## Crystals that contain oxygen: effective electron mass, effective hole mass and minimum direct gap

This entry lists 12 crystals that contain oxygen together with their effective electron mass, effective hole mass and minimum direct gap, which I obtained from PBEsol calculations in SIESTA. Before these calculations I relaxed the structures with PBE. The mean atomic mass is not a result of the calculations. It follows directly from the formula.

| crystal | structure | electron mass (mₑ) | hole mass (mₑ) | mean atomic mass (u) | minimum direct gap (eV) |
|---|---|---|---|---|---|
| Zr6SiGeO16 | C2 | 1.5 | 2.1 | 37.7 | 3.994 |
| CaYScO4 | I4mm | 0.4 | 1.3 | 34.0 | 3.509 |
| NaNb2HO6 | R3 | 1.0 | 2.2 | 30.6 | 2.794 |
| CdSi2SnO7 | C2 | 0.4 | 2.0 | 36.3 | 2.582 |
| LuY2ClO4 | P4/mmm | 0.5 | 1.1 | 56.5 | 1.978 |
| RbLuSO | R3m | 0.3 | 0.5 | 77.1 | 1.893 |
| AlGaSnO5 | P2/m | 0.3 | 3.9 | 36.9 | 1.836 |
| Sc2Zn2CdO6 | R3m | 0.4 | 0.8 | 39.0 | 1.310 |
| NaSn2BiO6 | P4mm | 0.2 | 2.0 | 56.5 | 1.240 |
| ZnCdSn2O6 | R3 | 0.2 | 2.6 | 51.1 | 1.071 |
| TaSbO4 | Cmmm | 0.4 | 1.5 | 61.1 | 0.999 |
| MgZn4CdO6 | P3m1 | 0.1 | 0.6 | 41.2 | 0.348 |

In this set the minimum direct gap is smallest for MgZn4CdO6 (0.348 eV) and largest for Zr6SiGeO16 (3.994 eV). On the whole, the effective electron mass is larger where the minimum direct gap is larger. RbLuSO does not fit this: its minimum direct gap is larger than that of TaSbO4 (1.893 eV against 0.999 eV), yet its effective electron mass is smaller (0.3 mₑ against 0.4 mₑ). Mean minimum direct gap: 0.910 eV over the 3 crystals that contain zinc, 2.314 eV over the rest.